For 10 point defects in crystals that contain oxygen, the table gives the outward shift of the neighbours and maximum shift of a host atom as calculated with PET-OMat-S in UPET 0.3.1.

| crystal | crystal structure | defect | mean outward shift of neighbours (Å) | max. shift of a host atom (Å) |
|---|---|---|---|---|
| LaCuSO | P4/nmm | La vacancy, cell of 31 atoms | 0.22 | 0.2 |
| ZrHf2TiO8 | P-42m | Hf vacancy, cell of 23 atoms | 0.20 | 0.3 |
| ZnO | rock salt | Zn vacancy, cell of 31 atoms | 0.15 | 0.2 |
| NiSbO3 | R3 | Sb-on-Ni antisite (site 1 of 2), cell of 40 atoms | 0.15 | 0.3 |
| KLaO2 | R-3m | K vacancy, cell of 27 atoms | 0.11 | 0.1 |
| GeSnO4 | Pmn2_1 | Sn vacancy, cell of 23 atoms | 0.06 | 0.2 |
| AlInCdO4 | R3m | O vacancy (site 1 of 4), cell of 27 atoms | -0.11 | 0.4 |
| Ag2O3 | Fdd2 | O vacancy (2-fold site), cell of 29 atoms | -0.12 | 0.1 |
| AlInO3 | C2/m | Al-on-In antisite, cell of 30 atoms | -0.18 | 0.2 |
| W3MoO12 | P4 | W vacancy (site 3 of 3), cell of 31 atoms | -0.38 | 1.6 |

No clear trend connects outward shift of the neighbours with maximum shift of a host atom in this table. The La vacancy in LaCuSO tops the table in outward shift of the neighbours with 0.22 Å, while the W vacancy in W3MoO12 is at the bottom with -0.38 Å.